## Bulk modulus and elastic constant C44 of crystals of three elements

UPET 0.3.1 was used to calculate bulk modulus and elastic constant C44 at the PET-OMAD-S level for 8 crystals of three elements, and the table reports the values obtained. Mean atomic masses are obtained from the formulas, not from the calculations.

| crystal | structure | bulk modulus (GPa) | mean atomic mass (u) | C44 (GPa) |
|---|---|---|---|---|
| NaNbO2 | P6_3/mmc | 148.4 | 36.97 | 75 |
| KNaTe | P4/nmm | 16.4 | 63.23 | 10 |
| W2MoO9 | P-3m1 | 226.8 | 50.64 | 203 |
| CuBSe2 | P3m1 | 85.9 | 58.07 | 40 |
| Sc5AlN6 | P31m | 164.1 | 27.98 | 128 |
| CdSnAs2 | I-42d | 54.0 | 95.24 | 33 |
| Na3SbSe4 | I-43m | 20.9 | 63.33 | 5 |
| Mg2TeS | P3m1 | 42.5 | 52.07 | 9 |

Elastic constant C44 ranges from 5 GPa for Na3SbSe4 to 203 GPa for W2MoO9. The data show a tendency for a higher elastic constant C44 to go with a higher bulk modulus. The tendency does not hold for KNaTe compared with Na3SbSe4. Although the elastic constant C44 of KNaTe is higher (10 GPa against 5 GPa), its bulk modulus, 16.4 GPa, is lower than the 20.9 GPa of Na3SbSe4.